**Crystals that contain magnesium: effective electron mass and formation energy**

Using VASP 6.6.1 with PBE+D3(BJ), we computed the effective electron mass and formation energy of 11 crystals that contain magnesium. The table summarizes the results. Mean atomic mass is set by the formula alone and is not a calculated quantity.

```
crystal     structure  electron mass (mₑ)  mean atomic mass (u)  formation energy (eV/atom)
MgPbSeS          P3m1                0.23                  85.6                     −0.7916
MgZnI2Br2        Pmm2                0.31                  83.9                     −1.1835
MgHgS2           P3m1                0.12                  72.3                     −0.8346
MgSn5O6          P4mm                0.34                  59.5                     −1.5136
MgSn3O4          I4mm                0.31                  55.6                     −1.5922
MgZnBrN           R3m                0.15                  45.9                     −0.6908
MgSnO2             Pm                0.59                  43.8                     −1.8754
MgAl2Se2S2       R-3m                0.21                  42.9                     −1.1313
MgZnCl4          C2/m                0.47                  38.6                     −1.5867
Mg8Se3S5         P3m1                0.24                  37.0                     −1.3921
MgO         rock salt                0.35                  20.2                     −2.8732
```

Of all entries, MgSnO2 has the largest effective electron mass, at 0.59 mₑ, and MgHgS2 the smallest, at 0.12 mₑ. As the formation energy rises, the effective electron mass mostly drops, though not in every case. MgSn5O6 runs against this trend: its formation energy is higher than that of MgSn3O4 (−1.5136 eV/atom against −1.5922 eV/atom), yet its effective electron mass, at 0.34 mₑ, is larger than the 0.31 mₑ of MgSn3O4.